### Calculated maximum gap near the Fermi level and maximum atomic spin moment for point defects in crystals that contain boron

This table covers maximum gap near the Fermi level and maximum atomic spin moment for 8 point defects in crystals that contain boron. The numbers come from calculations. They were run in VASP 6.6.1 with HSE06. A separate method was used for the structures. They were relaxed with PBEsol first.

| crystal | crystal structure | defect | max. gap near the Fermi level (eV) | max. spin moment of an atom (μB) |
|---|---|---|---|---|
| Li3BS3 | Pnma | Be-doped, cell of 28 atoms | 3.34 | 0.19 |
| FeBO3 | R-3c | B vacancy, cell of 39 atoms | 1.56 | 4.25 |
| AlB3P4 | P-4m2 | P vacancy (next to 2 B), cell of 31 atoms | 0.53 | 0.11 |
| AlGaB3N5 | R3m | Sn-doped, cell of 40 atoms | 2.44 | 0.14 |
| GdB3O6 | C2/c | Y-doped, cell of 40 atoms | 7.49 | 6.85 |
| BP | Imm2 | P vacancy, −1.2% biaxial strain in the (110) plane, cell of 31 atoms | 1.13 | 0.19 |
| BSb | – | Ge-doped, sheet, cell of 32 atoms | 0.57 | 0.13 |
| Al2BP3 | I-4m2 | P interstitial, cell of 31 atoms | 0.59 | 0.24 |

There is a trend here. Where the maximum gap near the Fermi level is larger, the maximum atomic spin moment is mostly larger as well. Not every pair fits. Sn-doped AlGaB3N5 has the larger maximum gap near the Fermi level, 2.44 eV compared with 0.59 eV for the P interstitial in Al2BP3. Its maximum atomic spin moment, 0.14 μB, is smaller than the 0.24 μB of the P interstitial in Al2BP3. The same kind of exception appears with Be-doped Li3BS3 and the B vacancy in FeBO3. Be-doped Li3BS3 has the larger maximum gap near the Fermi level of the two. It has 3.34 eV, and the B vacancy in FeBO3 has 1.56 eV. The maximum atomic spin moment of Be-doped Li3BS3 is nonetheless smaller. Be-doped Li3BS3 has 0.19 μB, and the B vacancy in FeBO3 has 4.25 μB. Among these crystals, Y-doped GdB3O6 has the largest maximum gap near the Fermi level. The P vacancy in AlB3P4 has the smallest one. Averages help here. The 3 crystals that contain phosphorus reach a mean maximum gap near the Fermi level of 0.75 eV. The rest give a mean of 3.08 eV.